### Films that contain niobium: calculated work function, density of states near the Fermi level and mean nearest-neighbour distance

Listed below are 15 films that contain niobium together with their work function, density of states near the Fermi level and mean nearest-neighbour distance. These values were obtained from calculations with PBE performed in GPAW.

| crystal | crystal structure | film | work function (eV) | DOS within 0.2 eV of the Fermi level (states/eV per atom) | mean nearest-neighbour distance (Å) |
|---|---|---|---|---|---|
| NbMnB2(010) | Amm2 | 6.4 Å | 4.4 | 0.63 | 1.973 |
| Nb4N5(001) | I4/m | 4.3 Å | 3.2 | 0.24 | 2.093 |
| NbC(001) | – | 9 Å, Nb at the surface | 3.6 | 0.41 | 2.141 |
| Hf5Nb3W2C10(11-20) | – | 8 Å, W at the surface | 3.8 | 0.35 | 2.151 |
| Ta3NbC4(110) | P4/mmm | 6.7 Å | 3.5 | 0.36 | 2.165 |
| HfNbC2(11-20) | – | 8 Å, Nb at the surface | 3.6 | 0.28 | 2.174 |
| ZrNbC2(001) | – | 9 Å, Zr at the surface | 3.4 | 0.28 | 2.230 |
| TiNbAlC(11-20) | P-6m2 | 7.7 Å | 3.4 | 0.59 | 2.257 |
| TiNbSi4(110) | F222 | 4.2 Å | 4.1 | 0.76 | 2.505 |
| NbMn(010) | – | 11 Å, Mn at the surface | 4.4 | 1.00 | 2.573 |
| NbSi2(0001) | – | 13 Å, Nb at the surface | 4.0 | 0.69 | 2.584 |
| NbAl2Ni(100) | I-4m2 | 5.7 Å | 4.2 | 0.76 | 2.610 |
| TiTaNbGe6(001) | – | 14 Å, Ti at the surface | 4.1 | 0.68 | 2.634 |
| Nb3Te4(0001) | P6_3/m | 3.7 Å | 4.3 | 0.68 | 2.735 |
| Ta2Nb3(110) | – | 12 Å, Ta at the surface | 4.7 | 1.57 | 2.800 |

A tendency was apparent for the work function to be larger in crystals whose density of states near the Fermi level was higher. A comparison of TiNbSi4(110) and NbMnB2(010) gave a contrary result: TiNbSi4(110) had a higher density of states near the Fermi level (0.76 states/eV per atom, against 0.63 states/eV per atom for NbMnB2(010)), but its work function was smaller (4.1 eV, against 4.4 eV). Another exception involved TiNbAlC(11-20) and Hf5Nb3W2C10(11-20). Although TiNbAlC(11-20) had the higher density of states near the Fermi level, at 0.59 states/eV per atom against 0.35 states/eV per atom for Hf5Nb3W2C10(11-20), its work function of 3.4 eV was smaller than the 3.8 eV found for Hf5Nb3W2C10(11-20). The largest work function in the table was found for Ta2Nb3(110) (4.7 eV), the smallest for Nb4N5(001) (3.2 eV). For the rest of the table the mean work function was 4.2 eV, whereas for the 6 crystals that contain carbon it was 3.5 eV.